Minimum direct gaps for crystals that contain phosphorus

We calculated the minimum direct gaps for 6 crystals that contain phosphorus with PBE+D3 in SIESTA, and the results are listed below. The crystal structures themselves come from an earlier relaxation with PBE+D3(BJ), a separate method. One column is different from the rest: the mean atomic mass follows from the formula and is not a calculated result.

| crystal | structure | mean atomic mass (u) | minimum direct gap (eV) |
|---|---|---|---|
| AlB3P4 | Imm2 | 22.91 | 0.895 |
| CaMgPCl | R3m | 32.70 | 2.026 |
| SiGeP2 | Cm | 40.67 | 0.366 |
| CaMgPBr | R3m | 43.82 | 2.149 |
| CaMgPI | R3m | 55.56 | 2.390 |
| Ge2AsP | Cm | 62.79 | 0.384 |

Of all the crystals in the table, CaMgPI has the largest minimum direct gap, 2.390 eV, and SiGeP2 has the smallest, 0.366 eV. In this table, the minimum direct gap and the mean atomic mass are not related in any clear way. The crystals that contain calcium, 3 in all, have a mean minimum direct gap of 2.188 eV, while the other crystals have a mean of 0.548 eV. These results don't tell us which crystals can be made in practice. Some of the crystals here exist only on paper.